Films that contain potassium: mean nearest-neighbour distance, electron affinity and band gap

The following values are calculated, not measured: mean nearest-neighbour distance, electron affinity and band gap for 14 films that contain potassium, obtained with PBEsol in VASP 6.6.1.

| crystal | crystal structure | film | mean nearest-neighbour distance (Å) | electron affinity (eV) | band gap (eV) |
|---|---|---|---|---|---|
| KSbF6(001) | Fm-3m | 4.5 Å | 1.994 | 3.92 | 5.455 |
| KF(001) | rock salt | 5.3 Å | 2.601 | 0.79 | 5.206 |
| KNaF2(11-20) | R-3m | 3.5 Å | 2.242 | 1.06 | 5.039 |
| KNa2F3(001) | – | 8 Å, Na at the surface | 2.414 | 1.86 | 4.733 |
| K2BrCl(11-20) | R-3m | 4.5 Å | 2.997 | 1.54 | 4.342 |
| KCSN(010) | – | 13 Å, S at the surface | 1.713 | 1.89 | 4.070 |
| KNa2SbS4(001) | I-42m | 11.7 Å | 2.585 | 3.93 | 2.188 |
| K2HgO2(100) | I4/mmm | 3.9 Å | 2.181 | 0.89 | 1.911 |
| RbKS3(100) | Cmc2_1 | 11.0 Å | 2.510 | 3.24 | 1.421 |
| KSbS2(001) | C2/c | 8.8 Å | 2.604 | 3.39 | 1.189 |
| KMgSb(10-10) | P6_3mc | 4.2 Å | 2.861 | 2.61 | 0.891 |
| CsKPtC2(11-20) | – | 10 Å, Cs at the surface | 2.070 | 1.10 | 0.871 |
| KMgBi(100) | P4/nmm | 4.9 Å | 3.049 | 2.36 | 0.707 |
| K2PtC2(11-20) | – | 10 Å, K at the surface | 2.023 | 1.75 | 0.590 |

The electron affinity ranges from 0.79 eV for KF(001) to 3.93 eV for KNa2SbS4(001). Comparing the band gap with the electron affinity across the table, no consistent relation emerges. A mean electron affinity of 3.46 eV is found for the 4 crystals that contain antimony, compared with 1.65 eV for the remainder.